# The defect formation energy and maximum shift of a host atom of indium interstitials

The table below lists the defect formation energy and maximum shift of a host atom of 11 indium interstitials, all calculated with PET-OMat-S in UPET.

| crystal | crystal structure | defect | defect formation energy (eV) | max. shift of a host atom (Å) |
|---|---|---|---|---|
| InAlN2 | R3m | In interstitial, cell of 29 atoms | 6.438 | 1.472 |
| In5BN6 | Cm | In interstitial, cell of 37 atoms | 3.544 | 2.238 |
| AlGa4InP6 | Cm | In interstitial, cell of 25 atoms | 2.851 | 2.491 |
| ScIn2Cu3O6 | C2/m | In interstitial, cell of 37 atoms | 2.289 | 0.919 |
| In6SbAs2P3 | Cm | In interstitial, cell of 25 atoms | 2.181 | 0.282 |
| Ti4AlInC2 | P-6m2 | In interstitial, cell of 33 atoms | 2.131 | 0.992 |
| In5SbP4 | R3m | In interstitial, cell of 31 atoms | 1.981 | 0.213 |
| In3Sb2As | Imm2 | In interstitial, −0.75% biaxial strain in the (100) plane, cell of 31 atoms | 1.534 | 0.249 |
| In2Ir | antifluorite | In interstitial, cell of 25 atoms | 1.368 | 2.740 |
| In4Sb3As | P-43m | In interstitial, cell of 33 atoms | 1.090 | 0.186 |
| In5As4N | R3m | In interstitial, cell of 31 atoms | -0.520 | 3.138 |

Knowing the defect formation energy of a crystal in this table does not say much about its maximum shift of a host atom. The In interstitial in In5As4N comes out with the largest maximum shift of a host atom in the table, 3.138 Å, whilst the In interstitial in In4Sb3As has the smallest maximum shift of a host atom, 0.186 Å. The 4 crystals that contain antimony have a mean maximum shift of a host atom of 0.232 Å, whereas the others have a mean of 1.999 Å. In these results the defects are neutral, and the energies correspond to atoms being exchanged with the pure elements.